Single layers: calculated band gap, mean nearest-neighbour distance and work function

For 12 single layers we calculated the band gap, mean nearest-neighbour distance and work function with PBE, using Quantum ESPRESSO 7.5. The results are collected in the table below.

| crystal | band gap (eV) | mean nearest-neighbour distance (Å) | work function (eV) |
|---|---|---|---|
| LiF2 | 0.00 | 1.9898 | 9.82 |
| RhO2 | 0.00 | 2.0101 | 6.95 |
| TiWSe2S2 | 0.00 | 2.4618 | 5.78 |
| TiMoSe4 | 0.00 | 2.5471 | 5.58 |
| NbMoSe4 | 0.00 | 2.5633 | 5.47 |
| HfSnTe4 | 0.00 | 2.9122 | 5.23 |
| TaSbSe4 | 0.00 | 2.6348 | 5.20 |
| TaNbS4 | 0.00 | 2.4781 | 5.18 |
| FeS | 0.00 | 2.1675 | 4.91 |
| HfTe2 | 0.00 | 2.9011 | 4.71 |
| Si | 0.00 | 2.2521 | 4.59 |
| YF | 0.00 | 2.3789 | 3.02 |

The mean nearest-neighbour distance and the work function of these crystals do not follow each other in any clear way. LiF2 and RhO2 are close in mean nearest-neighbour distance, at 1.9898 Å and 2.0101 Å, while their work function differs noticeably: 9.82 eV for LiF2, 6.95 eV for RhO2. Of the crystals listed, HfSnTe4 has the largest mean nearest-neighbour distance (2.9122 Å) and LiF2 has the smallest mean nearest-neighbour distance (1.9898 Å).